Computed volume per atom and minimum direct gap: crystals of three elements

The volume per atom and minimum direct gap shown here for 20 crystals of three elements are calculated values. Quantum ESPRESSO was used, with PBEsol as the method. Mean atomic masses are taken from the formulas and are not results of the calculations.

```
crystal,volume per atom (Å³),mean atomic mass (u),minimum direct gap (eV)
KClO3 (R3m),16.3,24.5,5.0
ZrGeO4 (P4/nbm),10.3,38.0,3.7
RbScO2 (R-3m),14.3,40.6,3.6
NbPO5 (P4/nmm),12.1,29.1,3.6
ZrSiO4 (I-4m2),11.4,30.6,3.5
BeSiN2 (I-42d),8.3,16.3,3.4
YTlBr4 (Cmmm),37.6,102.2,2.8
MgZnS2 (Cm),20.8,38.5,2.7
Mg2SeS (R-3m),18.8,39.9,2.7
NbInO4 (P-4m2),11.1,45.3,2.4
MgZn3O4 (I-42m),11.8,35.6,1.3
RbCuO (I4/mmm),21.2,55.0,1.2
BaBeTe2 (P3m1),35.0,100.4,1.1
Sc6InN7 (R-3m),11.3,34.5,1.1
RbAuTe (Pmma),35.4,136.7,0.9
MgHgS2 (R3m),23.9,72.3,0.7
Cu6Br3N (Fm-3m),16.5,63.5,0.5
Al3GaSb4 (Pm),28.9,79.7,0.5
Pb5Se2S3 (R-3m),26.7,129.0,0.2
AlGa4Sb5 (R3m),28.6,91.5,0.2
```

The largest volume per atom in the table is found for YTlBr4 (37.6 Å³), the smallest for BeSiN2 (8.3 Å³). When the crystals are compared by mean atomic mass, those with the higher values are mostly found to have a larger volume per atom too. NbInO4 and KClO3 go against this. Although the mean atomic mass of NbInO4 (45.3 u) is higher than that of KClO3 (24.5 u), a smaller volume per atom is obtained for NbInO4: 11.1 Å³ against 16.3 Å³. Averaged over the 8 crystals that contain oxygen, the volume per atom is 13.6 Å³. For the remaining crystals, the average is 24.3 Å³.